Listed below are 9 films with (101) faces together with their net spin moment per atom and surface energy. These values were obtained from PBE calculations in GPAW 26.7.0.

```
crystal        crystal structure    film  net moment per atom (μB)  surface energy (J/m²)
KNi2S2(101)               I4/mmm  11.0 Å                      0.25                   0.31
CoPt(101)                 P4/mmm   8.7 Å                      1.15                   1.71
CuRh2(101)                I4/mcm   5.5 Å                      0.11                   1.56
KFe2As2(101)              I4/mmm   7.2 Å                      0.67                   0.81
LaMn2Si2(101)             I4/mmm  11.3 Å                      0.89                   1.67
BaCr2As2(101)             I4/mmm   3.9 Å                      1.60                   0.82
CsMn2P2(101)              I4/mmm  11.1 Å                      0.91                   0.76
BaMn2P2(101)              I4/mmm   3.6 Å                      1.25                   1.11
SrCo2As2(101)             I4/mmm   7.5 Å                      0.00                   0.85
```

The values of net spin moment per atom do not follow those of surface energy in any recognizable pattern here. Despite closely similar values of surface energy (0.81 J/m² for KFe2As2(101), 0.82 J/m² for BaCr2As2(101)), the net spin moment per atom is 0.67 μB for KFe2As2(101) and 1.60 μB for BaCr2As2(101). The surface energy ranges from 0.31 J/m² for KNi2S2(101) to 1.71 J/m² for CoPt(101).